**Crystals of space group Pmm2: Fermi velocities**

Using GPAW 26.7.0 with PBEsol, we computed the Fermi velocities of 12 crystals of space group Pmm2. The table gives the values. Structure relaxation had been done in advance, with PBE. The mean atomic mass was not a result of the calculations. It follows from the formula.

```
crystal   mean Fermi velocity (×10⁵ m/s)  mean atomic mass (u)
LiNbSO                             2.954                  37.0
ZrTiSi2                            4.239                  48.8
TiVGe2                             3.910                  61.0
ZnSiSbP                            3.062                  61.5
GaInSbN                            7.237                  80.1
ZrTaSi2                            5.601                  82.1
MnCo2Au                            2.378                  92.4
YHfNbAl                            2.692                  96.8
ScHf2Nb                            2.873                 123.7
InAuPdPt                           8.256                 153.3
NiIrW2                             4.181                 154.6
PtIrW2                             5.151                 188.7
```

No clear trend linked the mean atomic mass to the Fermi velocity in this set of crystals. The mean Fermi velocity was 2.840 ×10⁵ m/s among the 3 crystals that contain niobium and 4.891 ×10⁵ m/s among the rest. Of the crystals in the table, InAuPdPt had the highest Fermi velocity (8.256 ×10⁵ m/s) and MnCo2Au the lowest Fermi velocity (2.378 ×10⁵ m/s). A similar mean atomic mass did not mean a similar Fermi velocity: InAuPdPt had 153.3 u and 8.256 ×10⁵ m/s, NiIrW2 had 154.6 u and 4.181 ×10⁵ m/s.